Crystals that contain oxygen: effective electron mass and band gap

For 8 crystals that contain oxygen, the table gives the effective electron mass and band gap as r2SCAN calculations in VASP yield them. All calculations start from structures that PBE had already relaxed. We derive the mean atomic mass from the formula rather than from the calculations.

| crystal | structure | mean atomic mass (u) | electron mass (mₑ) | band gap (eV) |
|---|---|---|---|---|
| K3NbO8 | I-42m | 28 | 2.671 | 3.27 |
| TiSi2SnO8 | Pmmn | 29 | 1.777 | 2.24 |
| ZnPdPb2O6 | R3 | 68 | 1.706 | 0.54 |
| TaSi2BiO8 | I-4m2 | 48 | 1.407 | 2.01 |
| SiO2 | C222_1 | 20 | 0.550 | 6.16 |
| Na2Si2O5 | P4/mmm | 20 | 0.415 | 1.74 |
| Ga2O3 | C2/m | 37 | 0.242 | 2.60 |
| GaIn3O6 | R3 | 51 | 0.180 | 1.73 |

At the top of the range in band gap stands SiO2 with 6.16 eV. At the bottom stands ZnPdPb2O6 with 0.54 eV. The mean atomic mass and the band gap mostly move in opposite directions in this table. Compare Ga2O3 with Na2Si2O5: the mean atomic mass of Ga2O3, 37 u, exceeds that of Na2Si2O5, 20 u, yet the band gap of Ga2O3, 2.60 eV, is larger than the 1.74 eV of Na2Si2O5.